Calculations with LDA, performed in FLEUR MaX-R8.1, provide the density of states near the Fermi level and Fermi velocity of the 16 crystals of space group Pmm2 gathered in the following table. All calculations start from crystal structures that were first relaxed with PBEsol. The mean atomic mass is not a result of the calculations but follows directly from the chemical formula.

```
crystal,DOS within 0.2 eV of the Fermi level (states/eV per atom),mean atomic mass (u),mean Fermi velocity (×10⁵ m/s)
Ni3Ir,1.9,92,1.61
NiPd2Pt,1.9,117,2.32
CuRu3,1.1,92,2.98
PtRu3,1.1,125,3.90
IrMo3,1.0,120,3.66
CoCu2Ag,0.9,73,2.90
CoCu3,0.8,62,2.90
NbCrSiC,0.7,46,2.37
CrMoN2,0.6,44,3.43
VAgSeO,0.6,63,2.52
NbMoSiC,0.5,57,3.97
CoNiSi2,0.5,43,3.27
GaSbAsP,0.5,74,5.50
NbWSiC,0.4,79,4.08
GaAuAsP,0.4,93,6.89
HgSnTeSe,0.2,131,6.78
```

A consistent decline in density of states near the Fermi level appears down the group in the series NbCrSiC 0.7 states/eV per atom, NbMoSiC 0.5 states/eV per atom, NbWSiC 0.4 states/eV per atom. Crystals with a higher Fermi velocity tend to have a lower density of states near the Fermi level.

Among the departures from this tendency is PtRu3. Its Fermi velocity of 3.90 ×10⁵ m/s exceeds the 2.52 ×10⁵ m/s of VAgSeO, whereas its density of states near the Fermi level (1.1 states/eV per atom) is higher than the 0.6 states/eV per atom found for VAgSeO. Another exception is found in CuRu3 and NbCrSiC. Here CuRu3 has the higher Fermi velocity, 2.98 ×10⁵ m/s against 2.37 ×10⁵ m/s for NbCrSiC, while its density of states near the Fermi level of 1.1 states/eV per atom is higher than that of NbCrSiC, which is 0.7 states/eV per atom.